For 12 crystals that contain silicon, I calculated the effective electron mass and minimum direct gap with PBEsol+D3(BJ), using GPAW 26.7.0. The values are collected below. These values refer to structures relaxed beforehand with PBEsol. The mean atomic mass is not a result of the calculations. It follows directly from the formula.

| crystal | structure | mean atomic mass (u) | electron mass (mₑ) | minimum direct gap (eV) |
|---|---|---|---|---|
| SiO2 | P3_221 | 20.03 | 0.83 | 6.11 |
| SiO2 | Imma | 20.03 | 0.92 | 6.46 |
| SiO2 | P4_12_12 | 20.03 | 0.54 | 5.59 |
| SiC | zinc blende | 20.05 | 0.28 | 4.52 |
| Si3SnO8 | P2/m | 27.58 | 0.41 | 3.00 |
| ZnSiO3 | C2/m | 28.29 | 0.33 | 2.82 |
| ZnSiAs2 | I-42d | 60.83 | 0.34 | 1.03 |
| Si3Ge3N8 | R3 | 29.59 | 0.36 | 3.15 |
| Si2GeO6 | C2 | 24.98 | 0.52 | 4.89 |
| ZnSiN2 | P3m1 | 30.37 | 0.23 | 0.68 |
| SnSiO4 | Cmmm | 35.13 | 0.27 | 2.10 |
| SiGeSn2O8 | Cmm2 | 38.84 | 0.23 | 1.44 |

As a rule, though not without exceptions, a larger minimum direct gap goes together with a larger effective electron mass in this table. An exception is SiC: its minimum direct gap (4.52 eV) is larger than that of Si3SnO8 (3.00 eV), yet its effective electron mass (0.28 mₑ) is smaller than that of Si3SnO8 (0.41 mₑ). A mean effective electron mass of 0.51 mₑ is found for the 8 crystals that contain oxygen, compared with 0.30 mₑ for the remainder.